A survey of mean nearest-neighbour distance, bulk modulus and static permittivity in crystals of three elements

For 8 crystals of three elements we collect here the mean nearest-neighbour distance, bulk modulus and static permittivity, obtained from calculations with PBEsol in VASP 6.6.1.

```
crystal   structure  mean nearest-neighbour distance (Å)  bulk modulus (GPa)  static relative permittivity
CsRb3Cl4      Im-3m                                 3.42               19.70                           8.6
SrCa2Sb2      P-3m1                                 3.16               32.37                          14.4
KNa7Se4       P-43m                                 2.95               23.73                           7.7
CsYF4          R-3m                                 2.34               54.03                           9.7
Li8S3O        Pm-3m                                 2.25               47.86                          10.2
Zn2BeS3        P3m1                                 2.21               83.49                           8.6
ZnSnO3          R-3                                 2.03              162.84                          14.5
SiGe3C4       P-43m                                 1.93              194.88                          10.9
```

The bulk modulus spans a range from 19.70 GPa for CsRb3Cl4 to 194.88 GPa for SiGe3C4. As a rule, crystals with a larger mean nearest-neighbour distance tend to have a lower bulk modulus, though the tendency is not strict. One exception is SrCa2Sb2: its mean nearest-neighbour distance of 3.16 Å is larger than that of KNa7Se4 (2.95 Å), but its bulk modulus, 32.37 GPa, is higher than the 23.73 GPa of KNa7Se4.